### Calculated density, volume per atom and density of states near the Fermi level of crystals of two elements

This report covers 9 crystals of two elements. Their density, volume per atom and density of states near the Fermi level were obtained from LAK calculations carried out in VASP 6.6.1 and are given in the following table. The mean atomic mass listed in the table is not a result of the calculations but follows directly from the chemical formula.

```json
[
  {"crystal": "Mg5Pb", "structure": "R32", "density (g/cm³)": 3.84, "volume per atom (Å³)": 23.703, "mean atomic mass (u)": 55, "DOS within 0.2 eV of the Fermi level (states/eV per atom)": 0.4},
  {"crystal": "RuS2", "structure": "rutile", "density (g/cm³)": 5.04, "volume per atom (Å³)": 18.124, "mean atomic mass (u)": 55, "DOS within 0.2 eV of the Fermi level (states/eV per atom)": 0.4},
  {"crystal": "ScSb", "structure": "rock salt", "density (g/cm³)": 5.24, "volume per atom (Å³)": 26.431, "mean atomic mass (u)": 83, "DOS within 0.2 eV of the Fermi level (states/eV per atom)": 0.1},
  {"crystal": "SnSb", "structure": "P4/mmm", "density (g/cm³)": 6.39, "volume per atom (Å³)": 31.249, "mean atomic mass (u)": 120, "DOS within 0.2 eV of the Fermi level (states/eV per atom)": 0.6},
  {"crystal": "LaBi", "structure": "rock salt", "density (g/cm³)": 7.42, "volume per atom (Å³)": 38.917, "mean atomic mass (u)": 174, "DOS within 0.2 eV of the Fermi level (states/eV per atom)": 0.1},
  {"crystal": "ZnCd3", "structure": "Cu3Au type", "density (g/cm³)": 7.55, "volume per atom (Å³)": 22.151, "mean atomic mass (u)": 101, "DOS within 0.2 eV of the Fermi level (states/eV per atom)": 0.4},
  {"crystal": "FeCo", "structure": "WC type", "density (g/cm³)": 9.21, "volume per atom (Å³)": 10.352, "mean atomic mass (u)": 57, "DOS within 0.2 eV of the Fermi level (states/eV per atom)": 1.8},
  {"crystal": "InPt3", "structure": "Cu3Au type", "density (g/cm³)": 17.10, "volume per atom (Å³)": 16.992, "mean atomic mass (u)": 175, "DOS within 0.2 eV of the Fermi level (states/eV per atom)": 0.8},
  {"crystal": "HfIr3", "structure": "Cu3Au type", "density (g/cm³)": 19.99, "volume per atom (Å³)": 15.684, "mean atomic mass (u)": 189, "DOS within 0.2 eV of the Fermi level (states/eV per atom)": 0.7}
]
```

Of the crystals in the table, HfIr3 has the highest density, at 19.99 g/cm³, and Mg5Pb the lowest, at 3.84 g/cm³. The table shows a tendency for density and mean atomic mass to increase together, though not without exceptions. FeCo and SnSb form an exception: the higher density belongs to FeCo (9.21 g/cm³, compared with 6.39 g/cm³), whereas its mean atomic mass (57 u) is lower than that of SnSb (120 u). The lower density of SnSb relative to FeCo, despite its heavier atoms, is explained by its volume per atom of 31.249 Å³, compared with 10.352 Å³ for FeCo. An almost identical density, 7.42 g/cm³ for LaBi and 7.55 g/cm³ for ZnCd3, does not lead to a similar mean atomic mass. The values are 174 u and 101 u.